The table lists the Debye temperature, Poisson's ratio and Young's modulus of 8 crystals that contain silver, calculated with optB88-vdW in SIESTA.

| crystal | structure | elastic Debye temperature (K) | Poisson's ratio | Young's modulus (GPa) |
|---|---|---|---|---|
| Mg2InAgSe4 | I-42m | 191.66 | 0.374 | 36 |
| ZnAgPt2 | Pmmm | 211.74 | 0.392 | 103 |
| BaAgAs | P-6m2 | 238.16 | 0.257 | 76 |
| Cs2AgBiBr6 | Fm-3m | 143.06 | 0.328 | 26 |
| MgAg | CsCl type | 285.58 | 0.296 | 80 |
| Li2AgI3 | Cmc2_1 | 97.57 | 0.408 | 10 |
| Cs2InAgBr6 | Fm-3m | 152.84 | 0.327 | 27 |
| LaAg | CsCl type | 170.36 | 0.371 | 48 |

Debye temperature and Young's modulus mostly change together, with higher Debye temperatures going along with higher Young's moduli. Mg2InAgSe4 and LaAg go against this. Mg2InAgSe4 has the higher Debye temperature (191.66 K against 170.36 K), yet its Young's modulus, 36 GPa, is lower than that of LaAg, 48 GPa.